**Calculated Young's modulus and elastic constant C11 in crystals that contain oxygen**

Calculations with PET-OMat-S in UPET 0.3.1 gave Young's modulus and elastic constant C11 for 14 crystals that contain oxygen. The table collects the results.

```
crystal,Young's modulus (GPa),C11 (GPa)
Ba2InAsO6 (P4/mmm),168.94,214
LiHf2FeO6 (R3),172.33,256
Mn2SiO4 (spinel),196.65,248
MgNi2O3 (P-3m1),253.29,309
Sr2NiOsO6 (P4/mmm),159.79,200
Cr2BiAsO6 (R3),141.58,224
CaCdFe4O8 (R3m),129.16,207
OsTcO6 (P4/mmm),302.03,370
Ba2TiMnO6 (P4/mmm),229.20,228
CuO (rock salt),29.69,174
Ni3SO6 (R3),207.76,313
SrFeSnAsO6 (R3),107.57,153
Fe2RuBiO6 (R3),129.11,239
ZnFeC2O6 (R-3),133.80,229
```

- At 302.03 GPa, OsTcO6 has the highest Young's modulus in the table. At the other end stands CuO, with 29.69 GPa.
- Crystals with a higher Young's modulus mostly have a higher elastic constant C11 as well. The rule has exceptions.
- Compare Ba2InAsO6 with Fe2RuBiO6. The Young's modulus of Ba2InAsO6 is higher: 168.94 GPa against 129.11 GPa. The elastic constant C11 of Ba2InAsO6 is lower: 214 GPa against 239 GPa.
- The comparison of Ba2TiMnO6 with LiHf2FeO6 gives one more exception. The Young's modulus is 229.20 GPa for Ba2TiMnO6 and 172.33 GPa for LiHf2FeO6, so Ba2TiMnO6 has the higher value. The elastic constant C11 is 228 GPa for Ba2TiMnO6 and 256 GPa for LiHf2FeO6, which makes it lower for Ba2TiMnO6.